# Band gap and ionisation energy of sheets that contain arsenic

Using VASP 6.6.1 at the r2SCAN level, we calculated the band gap and ionisation energy of 8 sheets that contain arsenic. The values are listed below. The geometries come from an earlier relaxation with PBEsol.

| crystal | band gap (eV) | ionisation energy (eV) |
|---|---|---|
| As4Te3S3 | 0.227 | 4.87 |
| Sb2As2Te5S | 0.559 | 4.64 |
| AsP | 0.777 | 4.69 |
| SbAsTe2Se | 0.920 | 4.91 |
| As4Se5S | 0.942 | 5.38 |
| CdSnAs2S6 | 1.346 | 5.85 |
| As2Se3 | 1.650 | 5.58 |
| As2S3 | 2.256 | 5.90 |

If the crystals are compared in pairs, the one with the larger band gap usually also has the higher ionisation energy. Sb2As2Te5S and As4Te3S3 go against this tendency. The band gap is larger for Sb2As2Te5S (0.559 eV) than for As4Te3S3 (0.227 eV), whereas the ionisation energy of Sb2As2Te5S, 4.64 eV, is lower than that of As4Te3S3, 4.87 eV. Of the crystals in the table, 3 contain tellurium. Their mean ionisation energy is 4.81 eV, whereas that of the rest is 5.48 eV.